**Mean nearest-neighbour distance and density calculated for crystals that contain tellurium**

The following table contains mean nearest-neighbour distance and density for 13 crystals that contain tellurium. The values were calculated with the unnamed code at the PBEsol level. The mean atomic mass given in the table is derived from the formula, not from the calculations.

```
crystal,structure,mean nearest-neighbour distance (Å),density (g/cm³),mean atomic mass (u)
PtTe,WC type,2.80,12.16,161.3
ZnHg2Te3,C2,2.68,8.27,141.6
Pb6Te3SeS2,Pmmm,3.05,8.14,147.4
TaNbVTe6,Cm,2.68,8.10,121.2
Ge2PbTe2Se,P1,2.75,6.90,114.4
Zn2CdHg3Te3S3,Cm,2.48,6.67,110.3
AlAuTe2,P3m1,2.64,6.58,119.8
In2HgTe4,Aem2,2.80,6.48,134.4
Ge2BiSbTeSe4,Cm,2.67,6.28,102.2
Fe3TeO6,R3,1.98,5.99,39.1
GaCuTeSe,I2_12_12_1,2.45,5.86,85.0
SrCuTeO,Cmcm,2.13,5.49,73.7
MgCdTe2,I-42d,2.79,4.82,98.0
```

The highest density in the table is found for PtTe (12.16 g/cm³), the lowest for MgCdTe2 (4.82 g/cm³). Where the mean atomic mass is higher, the density is, as a rule, higher too.

An exception is formed by In2HgTe4 and Ge2PbTe2Se: the mean atomic mass of In2HgTe4 (134.4 u) is higher than that of Ge2PbTe2Se (114.4 u), yet its density (6.48 g/cm³) is lower than that of Ge2PbTe2Se (6.90 g/cm³). Density is given by the mean atomic mass divided by the volume per atom. For In2HgTe4, the heavier atoms are more than offset by a volume per atom of 34.443 Å³, against 27.547 Å³ for Ge2PbTe2Se, so In2HgTe4 is less dense than Ge2PbTe2Se. For MgCdTe2 relative to Fe3TeO6, too, the tendency is not observed. With 98.0 u against 39.1 u, the mean atomic mass of MgCdTe2 is higher, whereas its density of 4.82 g/cm³ is lower than the value of 5.99 g/cm³ found for Fe3TeO6. Heavier atoms are found in MgCdTe2 than in Fe3TeO6, yet MgCdTe2 has the lower density. The reason lies in the volume per atom, which is 33.744 Å³ for MgCdTe2 and 10.845 Å³ for Fe3TeO6. As density equals mean atomic mass over volume per atom, the larger volume of MgCdTe2 decides the comparison.